For 10 crystals with the cubic perovskite structure, the lattice parameter a, formation energy and band gap were determined by calculation. The method was LDA and the code was SIESTA. The mean atomic mass requires no calculation, as it is fixed by the chemical formula.

| crystal | a (Å) | formation energy (eV/atom) | mean atomic mass (u) | band gap (eV) |
|---|---|---|---|---|
| PbSbO3 | 4.173 | -1.350 | 75.4 | 0.0 |
| SrSbO3 | 4.161 | -2.256 | 51.5 | 0.0 |
| TiBiO3 | 3.902 | -2.422 | 61.0 | 0.0 |
| SrSnO3 | 4.043 | -2.567 | 50.9 | 1.2 |
| SrGeO3 | 3.794 | -2.658 | 41.6 | 0.0 |
| PbTiO3 | 3.895 | -2.763 | 60.6 | 1.5 |
| PbZrO3 | 4.115 | -2.841 | 69.3 | 2.3 |
| RbZnF3 | 4.037 | -2.920 | 41.6 | 4.2 |
| HfPbO3 | 4.078 | -2.951 | 86.7 | 2.4 |
| SrSiO3 | 3.627 | -3.311 | 32.7 | 3.1 |

PbSbO3 shows the largest lattice parameter a of the set (4.173 Å). At the other end lies SrSiO3, with 3.627 Å. A higher mean atomic mass is, for the most part, accompanied by a larger lattice parameter a. One exception is TiBiO3 relative to SrSbO3. The mean atomic mass is 61.0 u for TiBiO3 and 51.5 u for SrSbO3, but the lattice parameter a of TiBiO3, 3.902 Å, is smaller than the 4.161 Å of SrSbO3. For SrSiO3 3.627 Å, SrGeO3 3.794 Å, SrSnO3 4.043 Å, where one element moves down its group while the rest of the composition is unchanged, each step raises the lattice parameter a.

It is well established that LDA tends to underestimate band gaps relative to experiment.